Films with (001) faces: minimum direct gap and surface energy

The values of minimum direct gap and surface energy in the table come from PBEsol calculations in CP2K on 15 films with (001) faces.

| crystal | crystal structure | film | minimum direct gap (eV) | surface energy (J/m²) |
|---|---|---|---|---|
| MgF2(001) | rutile | 7.6 Å | 5.85 | 1.162 |
| ZrSiO4(001) | I4_1/a | 10.5 Å | 4.14 | 1.127 |
| LaNbO4(001) | I4_1/a | 5.7 Å | 4.13 | 0.718 |
| LiScO2(001) | P4_12_12 | 6.6 Å | 3.50 | 1.286 |
| NaLiV2O6(001) | C2/c | 8.0 Å | 3.08 | 0.353 |
| Al2SiO5(001) | Cmcm | 4.5 Å | 2.93 | 1.948 |
| MgWO4(001) | P2/c | 7.4 Å | 2.91 | 1.327 |
| ScInO3(001) | C2/m | 13.1 Å | 2.77 | 0.828 |
| NbInO4(001) | P2/c | 10.3 Å | 2.66 | 1.273 |
| HfTiO4(001) | P2/c | 10.1 Å | 2.21 | 1.234 |
| Sr2TiO4(001) | I4/mmm | 6.3 Å | 2.03 | 0.735 |
| ZrNF(001) | P2_1/c | 10.6 Å | 1.78 | 2.123 |
| SnO2(001) | rutile | 4.8 Å | 0.48 | 2.098 |
| Ca3In2As4(001) | Pnnm | 8.7 Å | 0.41 | 0.843 |
| RuTe2(001) | Pa-3 | 6.4 Å | 0.25 | 0.969 |

Sorting by the surface energy leaves the minimum direct gap without any clear pattern. At 5.85 eV, the minimum direct gap of MgF2(001) exceeds that of every other crystal here, and at 0.25 eV, the minimum direct gap of RuTe2(001) falls below all the rest.